The density, elastic constant C44, elastic constant C12 and volume per atom of selected crystals that contain nitrogen, as calculated

What follows is a table of density, elastic constant C44, elastic constant C12 and volume per atom for 9 crystals that contain nitrogen, computed with UPET at the PET-OMat-S level.

| crystal | structure | density (g/cm³) | C44 (GPa) | C12 (GPa) | volume per atom (Å³) |
|---|---|---|---|---|---|
| WN | WC type | 15.851 | 87.3 | 232.03 | 10.36 |
| HfRuN2 | P-3m1 | 11.406 | 120.2 | 161.24 | 11.19 |
| TaCrN2 | P4/mmm | 10.902 | 51.5 | 254.79 | 9.94 |
| ZrHfMo4N6 | P3m1 | 9.510 | 223.6 | 144.20 | 10.73 |
| TiTaCrN3 | P-3m1 | 9.203 | 147.3 | 155.92 | 9.71 |
| AlSn3N | Pm-3m | 6.062 | 0.5 | 58.21 | 21.75 |
| Ga3InAs2N2 | P3m1 | 5.680 | 25.4 | 54.22 | 18.34 |
| AlGa2B3N6 | P3m1 | 4.538 | 121.2 | 171.56 | 8.63 |
| YAlN2 | R3m | 4.130 | 23.2 | 75.17 | 14.47 |

In general, the volume per atom runs against the elastic constant C44: where the elastic constant C44 is higher, the volume per atom is usually smaller. Set against TaCrN2, HfRuN2 breaks the pattern: with 120.2 GPa its elastic constant C44 is higher than the 51.5 GPa of TaCrN2, but with 11.19 Å³ its volume per atom is larger than the 9.94 Å³ of TaCrN2.